Calculated distance to the site's neighbours and change in volume per atom of point defects in crystals that contain tin

For this report I calculated the distance to the site's neighbours and change in volume per atom of 9 point defects in crystals that contain tin, using optB86b-vdW in VASP, and the results are gathered in the table below.

| crystal | crystal structure | defect | mean distance to neighbours (Å) | change in volume (%) |
|---|---|---|---|---|
| Si3Ge5Sn3C | P3m1 | 20% Al | 2.5288 | 1.1 |
| ZrNiSn | I-4m2 | Al-doped, −1% biaxial strain in the (001) plane, cell of 24 atoms | 2.5795 | -0.2 |
| SnS2 | CdI2 type | Zr-doped, cell of 27 atoms | 2.5926 | 0.3 |
| GeSn | wurtzite | 25% P | 2.6219 | -1.3 |
| SiSn | zinc blende | Sb-doped, cell of 32 atoms | 2.6583 | 0.8 |
| CuAg5Sn2 | Pm | 20% Au, +0.8% biaxial strain in the (001) plane | 2.9460 | 0.1 |
| Sn | diamond | Te-doped, cell of 32 atoms | 3.0139 | 1.7 |
| SnSb2Te4 | R-3m | Bi-doped, cell of 28 atoms | 3.1704 | 0.4 |
| ScSn2 | I4_1/amd | 25% Hf | 3.2348 | -0.7 |

In this table there is no clear relationship between the distance to the site's neighbours and the change in volume per atom. Of the crystals in the table, Te-doped Sn has the largest change in volume per atom (1.7 %) and GeSn with 25% P has the smallest change in volume per atom (-1.3 %).